### Elastic constant C13, lattice parameter a and shear modulus of crystals of space group R3m

Calculated elastic constant C13, lattice parameter a and shear modulus of 12 crystals of space group R3m. Method WC, program SIESTA.

```
crystal,C13 (GPa),a (Å),shear modulus (GPa)
Hg2TeSe,37.3,4.500,13.5
Mg2TeSe,28.6,4.403,12.8
ZnAlSbSe,32.5,4.239,25.8
GeTe,35.5,4.208,37.7
Al2SbAs,33.1,4.201,33.5
Zn2AsI,12.6,4.191,15.6
Zn2TeSe,37.6,4.182,22.8
GePb2C,35.7,4.096,20.0
Zn3Cd2Se2S3,40.8,4.009,20.1
Al2AsP,40.3,3.964,42.1
ZnAlPSe,40.2,3.939,37.3
MgGeN2,53.8,3.230,63.1
```

Elastic constant C13 is highest for MgGeN2 (53.8 GPa) and lowest for Zn2AsI (12.6 GPa). Lattice parameter a tends to fall as elastic constant C13 rises in this table. Hg2TeSe and Zn2AsI go against this. Hg2TeSe has the higher elastic constant C13 (37.3 GPa against 12.6 GPa) but a larger lattice parameter a (4.500 Å against 4.191 Å). The 3 crystals that contain arsenic have a mean elastic constant C13 of 28.7 GPa, the others 38.0 GPa.